For 8 crystals of space group P3m1 that contain selenium, the table reports the lattice parameter a and band gap, computed at the AM05 level in VASP 6.6.1.

| crystal | a (Å) | band gap (eV) |
|---|---|---|
| AgSbSe2 | 4.6930 | 0.5 |
| Cd2TeSe | 4.4693 | 0.2 |
| CdSn2Te2Se | 4.3293 | 0.0 |
| Zn3Te2Se | 4.2099 | 0.6 |
| Cd6SeS5 | 4.1745 | 0.8 |
| Zn3Se2S | 3.9310 | 1.4 |
| CoPd3Te2Se2 | 3.9223 | 0.0 |
| Zn6TeSeS4 | 3.9153 | 0.3 |

The values of the band gap and of the lattice parameter a appear unrelated across these crystals. For the 5 crystals that contain tellurium, the band gap averages 0.2 eV. The other crystals average 0.9 eV.